### The minimum direct gap, elastic constant C13 and Poisson's ratio of crystals that contain selenium

For 7 crystals that contain selenium, the minimum direct gap, elastic constant C13 and Poisson's ratio were calculated with PBEsol using the unnamed code, and the results are given in the following table.

```
crystal              minimum direct gap (eV)  C13 (GPa)  Poisson's ratio
Zn5Se2S3 (I-4m2)                         1.6         60           0.3083
CaLa2Se4 (I-42d)                         1.7         37           0.2668
Ba2CdSe2F2 (P-4m2)                       1.9         38           0.2859
MgSnSe3 (R-3)                            0.3         38           0.3381
ZnHgSeS (R3m)                            0.2         43           0.3479
Mg2Zn2HgSe5 (I-4m2)                      0.9         47           0.3447
Mg2ZnCdSe4 (P3m1)                        1.3         37           0.3582
```

A smaller minimum direct gap was usually found in the crystals whose Poisson's ratio was higher. Compared with MgSnSe3, Mg2ZnCdSe4 had a higher Poisson's ratio, 0.3582 against 0.3381, and yet a larger minimum direct gap, 1.3 eV against 0.3 eV, contrary to the tendency. For the 3 crystals in the table that contain magnesium, the Poisson's ratio averaged 0.3470. The remaining crystals averaged 0.3022.